### Crystals that contain bromine: density, formation energy, density of states near the Fermi level and volume per atom

The table below lists 10 crystals that contain bromine with their density, formation energy, density of states near the Fermi level and volume per atom. All values were calculated with PBE+D3(BJ) in VASP.

| crystal | structure | density (g/cm³) | formation energy (eV/atom) | DOS within 0.2 eV of the Fermi level (states/eV per atom) | volume per atom (Å³) |
|---|---|---|---|---|---|
| CsTlBr3 | cubic perovskite | 4.940 | -1.32 | 0.2 | 38.79 |
| Zn2SbBr | P3m1 | 4.796 | -0.21 | 0.2 | 28.78 |
| Sc2Bi2As3Br3 | C2/m | 5.931 | -0.90 | 0.2 | 27.22 |
| Hf2Br3Cl3 | Cm | 5.564 | -1.62 | 0.7 | 26.23 |
| PTeBr | P-6m2 | 5.569 | 0.33 | 0.6 | 23.70 |
| MoBiBr | P-6m2 | 9.274 | 0.15 | 1.1 | 22.97 |
| ZrTiBr2 | P3m1 | 5.534 | -0.99 | 0.6 | 22.42 |
| MoSbBr | P-6m2 | 7.629 | 0.04 | 1.0 | 21.59 |
| MoAsBr | P-6m2 | 7.226 | -0.04 | 0.9 | 19.21 |
| MoPBr | P-6m2 | 6.430 | -0.07 | 0.9 | 17.80 |

Averaged over the 4 crystals that contain molybdenum, the density of states near the Fermi level is 1.0 states/eV per atom, compared with 0.4 states/eV per atom for the rest. On the whole, a higher density goes with a higher density of states near the Fermi level in this table. Expect some exceptions. An example that breaks the pattern: Sc2Bi2As3Br3 (density 5.931 g/cm³, density of states near the Fermi level 0.2 states/eV per atom) and ZrTiBr2 (density 5.534 g/cm³, density of states near the Fermi level 0.6 states/eV per atom). Although the density of Sc2Bi2As3Br3 is higher, its density of states near the Fermi level is lower.